Computed maximum atomic spin moment and gap between filled and empty levels of selected point defects in crystals that contain scandium

For 8 point defects in crystals that contain scandium, the maximum atomic spin moment and gap between filled and empty levels were calculated with r2SCAN using the unnamed code, and the results are given below. All structures used here had first been relaxed with PBEsol.

| crystal | crystal structure | defect | max. spin moment of an atom (μB) | gap between filled and empty levels (eV) |
|---|---|---|---|---|
| YSc2InO6 | R3 | Sc interstitial, cell of 41 atoms | 0.15 | 0.659 |
| ScInCu2O4 | C2/m | N-doped, −0.75% biaxial strain in the (001) plane, cell of 32 atoms | 0.18 | 0.000 |
| YScSiO5 | C2 | middle pair of F dopants, cell of 32 atoms | 0.25 | 0.159 |
| ScGa2InO6 | R3 | In vacancy, cell of 39 atoms | 0.51 | 0.056 |
| Sc3Zn2InO8 | Cm | Zn vacancy (site 1 of 2), cell of 27 atoms | 0.55 | 0.382 |
| ScAl2Ga3As6 | P31m | Ti-doped, cell of 36 atoms | 0.59 | 0.000 |
| ScInCdO4 | R3m | far pair of N dopants, cell of 28 atoms | 0.60 | 0.000 |
| LaSc2RuO6 | R3 | P-doped, cell of 40 atoms | 0.70 | 0.359 |

Comparing the gap between filled and empty levels with the maximum atomic spin moment across the table reveals no clear pattern.